Below are the maximum atomic spin moment and gap between filled and empty levels of 11 indium vacancies. None of these numbers comes from experiment. They were all calculated in CP2K 2026.2 at the PBE level. Before these calculations, each structure was relaxed with PBEsol.

<table>
<tr><th>crystal</th><th>crystal structure</th><th>defect</th><th>max. spin moment of an atom (μB)</th><th>gap between filled and empty levels (eV)</th></tr>
<tr><td>InN</td><td>zinc blende</td><td>In vacancy, cell of 31 atoms</td><td>0.71</td><td>0.000</td></tr>
<tr><td>In5AgSe8</td><td>P-42m</td><td>In vacancy (site 2 of 2), cell of 27 atoms</td><td>0.20</td><td>0.000</td></tr>
<tr><td>GaInO3</td><td>Cm</td><td>In vacancy (4-fold site), cell of 29 atoms</td><td>0.87</td><td>0.178</td></tr>
<tr><td>AlIn5N6</td><td>R3</td><td>In vacancy (site 1 of 3), cell of 23 atoms</td><td>0.79</td><td>0.066</td></tr>
<tr><td>ScAl2In3N6</td><td>P3m1</td><td>In vacancy (site 3 of 3), cell of 35 atoms</td><td>0.83</td><td>0.159</td></tr>
<tr><td>InS</td><td>–</td><td>In vacancy, sheet, cell of 35 atoms</td><td>0.06</td><td>0.000</td></tr>
<tr><td>ZnIn2Se4</td><td>I-4</td><td>In vacancy (site 2 of 2), −1% biaxial strain in the (001) plane, cell of 34 atoms</td><td>0.22</td><td>0.000</td></tr>
<tr><td>Ga2InN3</td><td>I-4m2</td><td>In vacancy, cell of 29 atoms</td><td>0.67</td><td>0.148</td></tr>
<tr><td>ZnIn2Te4</td><td>I-4</td><td>In vacancy (site 2 of 2), cell of 34 atoms</td><td>0.44</td><td>0.228</td></tr>
<tr><td>AlGaIn2N4</td><td>I-4</td><td>In vacancy (site 1 of 2), cell of 31 atoms</td><td>0.27</td><td>0.000</td></tr>
<tr><td>AlGaIn4N6</td><td>P3m1</td><td>In vacancy (site 3 of 4), cell of 35 atoms</td><td>0.76</td><td>0.065</td></tr>
</table>

The maximum atomic spin moment and the gap between filled and empty levels tend to rise together in this table. A crystal with a larger maximum atomic spin moment will most often have a larger gap between filled and empty levels. A few may break the pattern. Not every pair follows the trend. For the In vacancy in AlIn5N6 the maximum atomic spin moment is 0.79 μB and the gap between filled and empty levels is 0.066 eV. For the In vacancy in ZnIn2Te4 they are 0.44 μB and 0.228 eV. So the In vacancy in AlIn5N6 has the larger maximum atomic spin moment, but its gap between filled and empty levels is smaller.